**Comparing change in volume per atom and distance to the site's neighbours among fluorine-doped crystals**

The following table gives calculated values for the change in volume per atom and distance to the site's neighbours of 8 fluorine-doped crystals. The calculations were carried out in SevenNet 0.13.0 with SevenNet-l3i5.

| crystal | crystal structure | defect | change in volume (%) | mean distance to neighbours (Å) |
|---|---|---|---|---|
| WO3 | ReO3 type | F-doped, cell of 32 atoms | 0.55 | 2.0277 |
| CsAlO2 | Fd-3m | F-doped, cell of 32 atoms | 0.78 | 1.9305 |
| ZnCdO2 | P3m1 | F-doped, cell of 36 atoms | 1.51 | 2.3697 |
| La2O3 | P-3m1 | F-doped, +1% biaxial strain in the (0001) plane, cell of 30 atoms | −0.34 | 2.8385 |
| CaFe2Si4O12 | C2 | F-doped, cell of 38 atoms | 1.40 | 1.6693 |
| LaB2ClO4 | P-1 | F-doped, cell of 32 atoms | 0.04 | 1.3947 |
| CdSnO3 | R-3 | F-doped, cell of 40 atoms | 1.10 | 2.3108 |
| HfO2 | P4_2/nmc | F-doped, cell of 24 atoms | 1.08 | 2.1168 |

Knowing the change in volume per atom of a crystal in this table does not allow a reliable guess at its distance to the site's neighbours. Among these crystals, the change in volume per atom is largest for F-doped ZnCdO2 and smallest for F-doped La2O3, with values of 1.51 % and −0.34 % respectively.